Using ABINIT 10.8.3 with PBE, densities of states near the Fermi level were calculated for 12 crystals of three elements. The table gives the results. Mean atomic mass follows from the chemical formula alone and is given for comparison.

```
crystal	structure	mean atomic mass (u)	DOS within 0.2 eV of the Fermi level (states/eV per atom)
TaSiC2	P3m1	58.26	0.22
Co6WMo	P-6m2	79.17	0.69
CaOsS3	cubic perovskite	65.30	0.92
InBBi2	R3m	135.90	0.54
Ta2RuN3	P-62m	84.17	0.43
WMoO5	Amm2	51.40	0.34
Ru2BSb	P2_1	83.68	0.70
Pt3Te2Se4	C2/m	128.48	0.29
SnPbBi2	P3m1	185.97	0.30
Cr3GaO	Pm-3m	48.34	0.99
CdIr3N	Pm-3m	140.62	0.85
HfVW	Imma	137.76	1.24
```

Of all entries, HfVW has the highest density of states near the Fermi level (1.24 states/eV per atom) and TaSiC2 the lowest (0.22 states/eV per atom). For these entries, mean atomic mass and density of states near the Fermi level appear unrelated. With mean atomic masses of 135.90 u and 137.76 u, InBBi2 and HfVW are close, but their densities of states near the Fermi level of 0.54 states/eV per atom and 1.24 states/eV per atom are not.